For 8 crystals of space group P3m1, the mean nearest-neighbour distance and formation energy were calculated with r2SCAN in VASP. The values are given below.

```
crystal     mean nearest-neighbour distance (Å)  formation energy (eV/atom)
Al6AsP2N3                                  2.04                     -0.8000
TiNbWC3                                    2.19                     -0.5633
TaNbMoC3                                   2.21                     -0.4364
ZrHfNbN3                                   2.23                     -1.7267
MgBeSe2                                    2.32                     -1.1005
RhPbAsP                                    2.42                     -0.0716
Mg4Se3S                                    2.52                     -1.5149
GaIn2Sb2As                                 2.66                     -0.2601
```

Sorting by the mean nearest-neighbour distance gives no clear ordering of the formation energy. The formation energy of RhPbAsP, -0.0716 eV/atom, is the highest formation energy in the table. At the other end stands ZrHfNbN3 with -1.7267 eV/atom. Averaged over the 3 crystals that contain arsenic, the formation energy is -0.3772 eV/atom. Over the remaining crystals it is -1.0684 eV/atom. For TaNbMoC3 and ZrHfNbN3, the mean nearest-neighbour distances nearly coincide at 2.21 Å and 2.23 Å, whereas the formation energy is -0.4364 eV/atom for TaNbMoC3 and -1.7267 eV/atom for ZrHfNbN3.